### Crystals that contain bismuth: formation energy, density of states near the Fermi level and volume per atom

For 10 crystals that contain bismuth, the formation energy, density of states near the Fermi level and volume per atom were calculated with PBEsol, using VASP, and are given in the following table.

| crystal | formation energy (eV/atom) | DOS within 0.2 eV of the Fermi level (states/eV per atom) | volume per atom (Å³) |
|---|---|---|---|
| ZnBi2 (P6/mmm) | 0.25 | 0.5 | 27.5 |
| CuPbBi2 (P4/mmm) | 0.15 | 0.5 | 25.4 |
| Bi2Sb2P3I3 (Cm) | 0.07 | 0.3 | 30.5 |
| CuBiTe2 (R3m) | 0.06 | 0.4 | 31.5 |
| InNi2AgBi (P3m1) | -0.01 | 0.4 | 17.7 |
| Zn2Ni2BiAs (P4mm) | -0.06 | 0.4 | 15.3 |
| PtBi2 (P31m) | -0.23 | 0.4 | 25.5 |
| NaYBi (I4/mmm) | -0.45 | 0.6 | 31.7 |
| LaYAu2Bi4 (P4mm) | -0.63 | 0.4 | 26.1 |
| DyPtBi (half-Heusler) | -0.97 | 2.9 | 24.7 |

With respect to the volume per atom, the extremes are NaYBi at 31.7 Å³ and Zn2Ni2BiAs at 15.3 Å³. The volume per atom gives no reliable indication of the formation energy in this set. For CuBiTe2 and NaYBi, nearly equal values of volume per atom (31.5 Å³, 31.7 Å³) are accompanied by clearly different values of formation energy (0.06 eV/atom, -0.45 eV/atom).